Effective electron mass, minimum direct gap and formation energy of crystals of space group Pm

The effective electron mass, minimum direct gap and formation energy shown below were not measured but calculated, with PBE in Quantum ESPRESSO, for 8 crystals of space group Pm.

```
crystal,electron mass (mₑ),minimum direct gap (eV),formation energy (eV/atom)
Hg5PbS6,0.218,0.520,-0.176
BeCd2HgTe4,0.064,0.555,-0.316
SiGe3SnPbN8,0.222,0.663,0.150
Al3Ga3In2N8,0.178,1.052,-0.604
Y2AlGaIn2N6,0.164,1.371,-0.550
Mg2ZnCdSe4,0.143,1.480,-0.945
HfSi2GeO8,0.519,2.009,-2.459
Si2GeSnO8,0.311,2.028,-1.998
```

Reading down the column, we find that the formation energy is highest for SiGe3SnPbN8, at 0.150 eV/atom, and lowest for HfSi2GeO8, at -2.459 eV/atom. There is a clear inverse trend between the minimum direct gap and the formation energy. On the whole, the crystals with a larger minimum direct gap show a lower formation energy. An exception can be found in SiGe3SnPbN8 and Hg5PbS6. With 0.663 eV, SiGe3SnPbN8 has a larger minimum direct gap than Hg5PbS6 with 0.520 eV, yet its formation energy (0.150 eV/atom) is higher than the formation energy of Hg5PbS6 (-0.176 eV/atom).